Outward shift of the neighbours and density of states near the Fermi level computed for a set of lanthanum vacancies

We calculated outward shift of the neighbours and density of states near the Fermi level for 11 lanthanum vacancies. All values come from r2SCAN calculations carried out in the unnamed code.

| crystal | crystal structure | defect | mean outward shift of neighbours (Å) | DOS within 0.4 eV of the Fermi level (states/eV per atom) |
|---|---|---|---|---|
| LaY | R3m | La vacancy (site 1 of 3), cell of 23 atoms | −0.016 | 1.52 |
| La4Mg3Zn | Im-3m | La vacancy, cell of 31 atoms | −0.113 | 0.99 |
| La5Sb3 | P6_3/mcm | La vacancy (8-fold site), cell of 31 atoms | 0.012 | 0.95 |
| LaAu | Cmcm | La vacancy, −0.5% biaxial strain in the (001) plane, cell of 23 atoms | 0.113 | 0.79 |
| La3Pt3Bi4 | I-43d | La vacancy, cell of 39 atoms | −0.045 | 0.76 |
| Ca3La3Pb2 | R-3m | La vacancy, cell of 31 atoms | −0.166 | 0.76 |
| LaMgGa | P-62m | La vacancy, cell of 26 atoms | −0.021 | 0.49 |
| La2Al2I | P6_3/mmc | La vacancy, cell of 29 atoms | 0.018 | 0.46 |
| LaIr3Ge2 | P6/mmm | La vacancy, cell of 35 atoms | −0.023 | 0.38 |
| LaAl2Ge2 | P-3m1 | La vacancy, −1.5% biaxial strain in the (0001) plane, cell of 44 atoms | −0.073 | 0.29 |
| LaH2 | fluorite | La vacancy, cell of 47 atoms | 0.306 | 0.29 |

Among these crystals, the La vacancy in LaH2 has the largest outward shift of the neighbours, 0.306 Å, and the La vacancy in Ca3La3Pb2 has the smallest, −0.166 Å. Sorting the crystals by density of states near the Fermi level does not bring any clear order into their outward shifts of the neighbours.